### Volume per atom and density for a set of crystals of space group P2/m

The volume per atom and density listed here for 12 crystals of space group P2/m are calculated values. We obtained them with r2SCAN in VASP. Keep in mind that the mean atomic mass is fixed by the formula alone and is not a calculated result.

\begin{tabular}{lrrr}
\hline
crystal & mean atomic mass (u) & volume per atom (Å³) & density (g/cm³) \\
\hline
HfSiGe2O8 & 39.99 & 9.690 & 6.85 \\
Ta3NbC2 & 109.96 & 13.902 & 13.13 \\
IrRuMo2O8 & 51.10 & 10.933 & 7.76 \\
TaNbW2 & 160.38 & 16.801 & 15.85 \\
Hf3NbO8 & 63.03 & 12.284 & 8.52 \\
Hf5TaN6 & 96.45 & 11.339 & 14.13 \\
Li4CrFe3O8 & 23.46 & 8.973 & 4.34 \\
CoNiIrRuSi8 & 52.97 & 13.856 & 6.35 \\
Sn3Pb5Se8 & 126.49 & 28.698 & 7.32 \\
Al5InN6 & 27.81 & 9.008 & 5.13 \\
Ca5ZnO6 & 30.15 & 13.173 & 3.80 \\
Co4NiCu2Ir & 76.72 & 11.612 & 10.97 \\
\hline
\end{tabular}

As a rule, the mean atomic mass is higher where the volume per atom is larger. This is a tendency, not a strict law. Compare CoNiIrRuSi8 with Hf5TaN6. Although CoNiIrRuSi8 has the larger volume per atom (13.856 Å³, against 11.339 Å³), its mean atomic mass of 52.97 u is lower than the 96.45 u of Hf5TaN6. The volume per atom ranges from 8.973 Å³ for Li4CrFe3O8 to 28.698 Å³ for Sn3Pb5Se8. Ta3NbC2 and CoNiIrRuSi8 have nearly the same volume per atom (13.902 Å³ and 13.856 Å³) but clearly different mean atomic masses: 109.96 u and 52.97 u.